## Computed defect formation energy, maximum shift of a host atom and density of states near the Fermi level of hydrogen interstitials

We report the defect formation energy, maximum shift of a host atom and density of states near the Fermi level of 10 hydrogen interstitials. All values were computed with r2SCAN in VASP 6.6.1.

```
crystal	crystal structure	defect	defect formation energy (eV)	max. shift of a host atom (Å)	DOS within 0.4 eV of the Fermi level (states/eV per atom)
CrO2	P4_2/mnm	H interstitial, cell of 25 atoms	-1.091	0.24	0.24
Ru	fcc	H interstitial, cell of 28 atoms	0.164	0.04	0.95
Ga3BAs4	P3m1	H interstitial, cell of 33 atoms	0.244	0.53	0.09
Ge3Sn	R3m	H interstitial, cell of 29 atoms	1.244	0.46	0.13
Al3CuRu	I4mm	H interstitial, cell of 26 atoms	0.781	0.28	0.29
Cu3Au	Cu3Au type	H interstitial, cell of 33 atoms	0.338	0.03	0.28
Rh	fcc	H interstitial, cell of 28 atoms	0.295	0.04	1.33
Cd	hcp	H interstitial, cell of 37 atoms	1.019	0.24	0.25
TiAl2	Pmmn	H interstitial, cell of 25 atoms	-0.588	0.07	0.62
Na2H	CdI2 type	H interstitial, cell of 28 atoms	-0.127	0.08	0.16
```

At 1.33 states/eV per atom, the H interstitial in Rh shows the highest density of states near the Fermi level of the set. The H interstitial in Ga3BAs4 shows the lowest, with 0.09 states/eV per atom. Crystals with a larger maximum shift of a host atom tend to have a lower density of states near the Fermi level. The trend is not strict. The H interstitial in Al3CuRu and the H interstitial in Na2H form an exception. The H interstitial in Al3CuRu leads in maximum shift of a host atom, with 0.28 Å against 0.08 Å. Its density of states near the Fermi level is higher nonetheless, with 0.29 states/eV per atom against 0.16 states/eV per atom. We consider neutral defects only. Their energies assume exchange of atoms with the pure elements.